### Table of formation energy and mean nearest-neighbour distance for crystals of four elements

This exercise uses 10 crystals of four elements. Their formation energy and mean nearest-neighbour distance come from calculations with LDA in CP2K.

```
crystal     structure  formation energy (eV/atom)  mean nearest-neighbour distance (Å)
YScP2O8         I-4m2                      -3.285                               1.6489
MgSnB2O6          R-3                      -2.532                               1.5150
ScAlCu2O4        C2/m                      -2.438                               1.8619
TiZn2SnO6          R3                      -2.194                               1.9409
Y6ScGaN8         C2/m                      -1.899                               2.3174
CsKAg2O2         Immm                      -0.875                               2.2613
ZnCd2HgS4          Pm                      -0.619                               2.4096
AlGa4AsP4          Cm                      -0.444                               2.3485
AlGa2InSb4        R3m                      -0.133                               2.6463
In2B4Sb5N        P3m1                       0.487                               2.2131
```

Crystals with a higher formation energy mostly have a larger mean nearest-neighbour distance as well. In2B4Sb5N has a higher formation energy than ZnCd2HgS4 (0.487 eV/atom against -0.619 eV/atom). Yet its mean nearest-neighbour distance is smaller: 2.2131 Å against 2.4096 Å. AlGa2InSb4 has the largest mean nearest-neighbour distance in the table, 2.6463 Å. The smallest mean nearest-neighbour distance belongs to MgSnB2O6, with 1.5150 Å.